**Calculated bulk modulus and elastic constant C11 of crystals that contain selenium**

I ran PET-OMAD-S calculations in UPET for 10 crystals that contain selenium, and the table below gives the bulk modulus and elastic constant C11 that came out of them.

```
crystal              bulk modulus (GPa)  C11 (GPa)
CsInSe2 (I4/mcm)                   19.4      34.70
Mg5Te3Se2 (R3m)                    37.7      55.98
NaLiLa2Se4 (P4/mmm)                46.4      93.61
ZnCdTeSe (P3m1)                    47.4      68.18
Cd4TeSe3 (P-43m)                   47.5      58.34
CdSnTeSe (P4/mmm)                  53.6      77.96
Mg2Hg2SeS3 (P3m1)                  53.9      76.01
CdAg2SiSe4 (I-42m)                 56.0      69.04
Mg3Zn4Se5S2 (R3m)                  57.4      92.55
ZrSiSe (P4/nmm)                   108.6     201.94
```

The highest bulk modulus belongs to ZrSiSe and the lowest bulk modulus belongs to CsInSe2, with values of 108.6 GPa and 19.4 GPa. The elastic constant C11 follows the bulk modulus fairly well, in the sense that crystals whose bulk modulus is higher mostly have a higher elastic constant C11 too. An example that does not follow the pattern is CdAg2SiSe4, whose bulk modulus of 56.0 GPa exceeds the 46.4 GPa of NaLiLa2Se4, while the elastic constant C11 of CdAg2SiSe4 (69.04 GPa) is lower than that of NaLiLa2Se4 (93.61 GPa).

Calculations like these leave open whether all of the crystals can be made, and some have so far only been described on paper.